SIESTA 5.4.2 was used with PBEsol to calculate the net spin moments per atom of 10 crystals that contain manganese. The table gives the results. The geometries were not relaxed in these runs. They had been relaxed with PBE before. The mean atomic mass was worked out from the formula. The calculations did not produce it.

```
crystal       structure  mean atomic mass (u)  net moment per atom (μB)
Li2MnCr3O8       P6_3mc                 25.20                       0.8
MnO           NiAs type                 35.47                       0.0
MnSi        zinc blende                 41.51                       1.3
MnZn4S5            P3m1                 47.68                       0.5
NbMnP2            P-3m1                 52.45                       0.5
Mn3Ge          P6_3/mmc                 59.36                       1.2
MnHI           P6_3/mmc                 60.95                       1.6
Mn2NiSn            Ama2                 71.82                       1.2
MnSn2              Fddd                 97.45                       0.8
Mn2InCuTe4        I-42m                 99.83                       0.0
```

The mean atomic mass and the net spin moment per atom are not clearly related here.